Minimum optical phonon frequency, maximum zone-centre phonon frequency without LO shift and volume per atom for crystals of three elements

This table gives the minimum optical phonon frequency, maximum zone-centre phonon frequency without LO shift and volume per atom of 13 crystals of three elements. The values come from PET-MAD-S 1.6 calculations run in UPET. The mean atomic mass is not a result of the calculations. It follows from the formula.

| crystal | min. optical phonon at Γ (cm⁻¹) | max. phonon at Γ, no LO shift (cm⁻¹) | volume per atom (Å³) | mean atomic mass (u) |
|---|---|---|---|---|
| Ba4BiSb (I4mm) | 46.70 | 106 | 43.699 | 146.7 |
| ZnCdTe2 (R3m) | 38.17 | 175 | 31.749 | 108.2 |
| NaAgCl2 (R-3m) | 78.47 | 185 | 21.889 | 50.4 |
| Zn3Te2Se (I-4m2) | 58.47 | 204 | 26.525 | 88.4 |
| TaNb3Bi4 (Pmm2) | 41.77 | 228 | 22.993 | 161.9 |
| InCuSe2 (R3m) | 34.10 | 238 | 24.448 | 84.1 |
| NbRuGe (P-6m2) | 77.60 | 243 | 15.443 | 88.9 |
| GaAlAs2 (P-4m2) | 91.62 | 367 | 22.884 | 61.6 |
| Si2GeSn (R3m) | 62.54 | 389 | 24.145 | 61.9 |
| MoTeSe6 (Pmm2) | -101.10 | 402 | 33.636 | 87.2 |
| W2MoS9 (P-3m1) | -44.82 | 484 | 25.326 | 62.7 |
| In8Sb3N5 (Pm) | 38.68 | 646 | 22.806 | 84.6 |
| ScAl3N4 (Pmm2) | 194.15 | 768 | 11.374 | 22.7 |

The largest value of the volume per atom is 43.699 Å³, for Ba4BiSb. The smallest is 11.374 Å³, for ScAl3N4. In most cases, the crystal with the larger volume per atom has the lower minimum optical phonon frequency. Some pairs break this pattern. Against the trend, the minimum optical phonon frequency of Ba4BiSb is higher than that of InCuSe2, at 46.70 cm⁻¹ against 34.10 cm⁻¹. This holds although the volume per atom of Ba4BiSb is larger, at 43.699 Å³ against 24.448 Å³. The comparison of Zn3Te2Se with In8Sb3N5 gives another counterexample. For volume per atom, the values are 26.525 Å³ for Zn3Te2Se and 22.806 Å³ for In8Sb3N5, so the volume per atom of Zn3Te2Se is larger. For minimum optical phonon frequency, the values are 58.47 cm⁻¹ for Zn3Te2Se and 38.68 cm⁻¹ for In8Sb3N5, so the minimum optical phonon frequency of Zn3Te2Se is higher. Among the crystals, 3 contain tellurium. Their mean volume per atom is 30.637 Å³, against 23.501 Å³ for the rest.

Negative entries in the phonon table denote imaginary frequencies. An imaginary frequency shows that the structure is not stable in this form.